**Table of densities of states near the Fermi level for crystals of space group Cm**

The following densities of states near the Fermi level of 19 crystals of space group Cm were calculated with VASP 6.6.1 at the PBE level. Values of mean atomic mass come from the chemical formula rather than from the calculations.

| crystal | DOS within 0.2 eV of the Fermi level (states/eV per atom) | mean atomic mass (u) |
|---|---|---|
| PbBi3 | 0.66 | 208.53 |
| In2Ni3Au2 | 0.60 | 114.24 |
| Ge7Pb3 | 0.12 | 113.00 |
| SiGe3Pb2 | 0.13 | 110.06 |
| In2Ge2Te4S | 0.30 | 101.93 |
| W3Si4Ge2 | 0.15 | 89.90 |
| GaNiAgPd | 0.50 | 85.68 |
| HfFe5Ge2Sn2 | 0.69 | 84.04 |
| Ta2RuCN2 | 0.30 | 83.83 |
| TiTaSiGe | 0.50 | 82.38 |
| NbMoAs4 | 0.49 | 81.42 |
| NbWSi3Ge | 0.27 | 72.27 |
| Ta2Nb3N5 | 0.07 | 71.07 |
| Al3Co2Ag2 | 0.50 | 59.22 |
| Al3Co2Ag | 0.54 | 51.11 |
| GeSn3C6 | 0.24 | 50.08 |
| Al5NiCu4 | 0.24 | 44.78 |
| BeCu3O4 | 0.69 | 32.96 |
| Si9C | 0.04 | 26.48 |

The table gives no sign of a systematic relation between mean atomic mass and density of states near the Fermi level.